**Calculated change in volume per atom and distance to the site's neighbours of cadmium-doped crystals that contain oxygen**

Here we summarize SevenNet-0 calculations in SevenNet 0.13.0 of the change in volume per atom and distance to the site's neighbours for 10 cadmium-doped crystals that contain oxygen.

```
crystal    crystal structure                                                                defect  change in volume (%)  mean distance to neighbours (Å)
Ca3InO                 Pm-3m                                            Cd-doped, cell of 35 atoms                 0.030                            2.847
NaMnO2                  P2/c                                            Cd-doped, cell of 32 atoms                 0.332                            2.370
AlInCO                  P3m1                                            Cd-doped, cell of 36 atoms                −0.093                            2.322
Al3InO6                   R3                                            Cd-doped, cell of 40 atoms                 0.468                            2.306
ScFeBi2O6                 R3                                            Cd-doped, cell of 40 atoms                 2.850                            2.300
Sc2GaInO6                 R3                                            Cd-doped, cell of 40 atoms                 3.014                            2.294
ZnO                rock salt                                            Cd-doped, cell of 32 atoms                 2.286                            2.290
AlCuO2                  R-3m                                            Cd-doped, cell of 28 atoms                 6.432                            2.242
InGaZnO4                 R3m                                            Cd-doped, cell of 28 atoms                 3.312                            2.185
YAgO2               P6_3/mmc  Cd-doped, +1.2% biaxial strain in the (0001) plane, cell of 32 atoms                 0.396                            2.057
```

The change in volume per atom and the distance to the site's neighbours tend to move in opposite directions, so a larger change in volume per atom usually comes with a smaller distance to the site's neighbours. One exception is Cd-doped Sc2GaInO6, with a change in volume per atom of 3.014 % and a distance to the site's neighbours of 2.294 Å, compared with Cd-doped YAgO2, with a change in volume per atom of 0.396 % and a distance to the site's neighbours of 2.057 Å. Its change in volume per atom is larger, but its distance to the site's neighbours is larger. The distance to the site's neighbours spans from 2.057 Å for Cd-doped YAgO2 to 2.847 Å for Cd-doped Ca3InO.